Calculated degree of spin polarisation near the Fermi level and net spin moment per atom of crystals of three elements

The following table contains calculated values of the degree of spin polarisation near the Fermi level and net spin moment per atom for 9 crystals of three elements. The calculations were carried out in FLEUR with LDA (VWN). The structures used here were obtained beforehand by relaxation with PBEsol. The values of the mean atomic mass follow directly from the chemical formula and are not calculated results.

| crystal | structure | degree of spin polarisation (%) | net moment per atom (μB) | mean atomic mass (u) |
|---|---|---|---|---|
| Mn3Ni3Sn2 | P4mm | 2 | 1.0 | 72.29 |
| Al2CoPt | P4/mmm | 8 | 0.1 | 76.99 |
| Fe2Co2Ni | R3m | 20 | 1.6 | 57.65 |
| Co2NiRu2 | R3m | 25 | 0.7 | 75.74 |
| NiReBi | half-Heusler | 32 | 0.6 | 151.29 |
| Fe2CoNi | P2/m | 56 | 1.8 | 57.33 |
| CeCdPd | P-62m | 57 | 0.2 | 119.65 |
| FeNi2Sb | Heusler | 63 | 0.8 | 73.75 |
| LaFeO3 | cubic perovskite | 65 | 0.5 | 48.55 |

The highest degree of spin polarisation near the Fermi level in the table is found for LaFeO3 (65 %), the lowest for Mn3Ni3Sn2 (2 %). The values of the degree of spin polarisation near the Fermi level and of the mean atomic mass show no evident relation to each other in this table.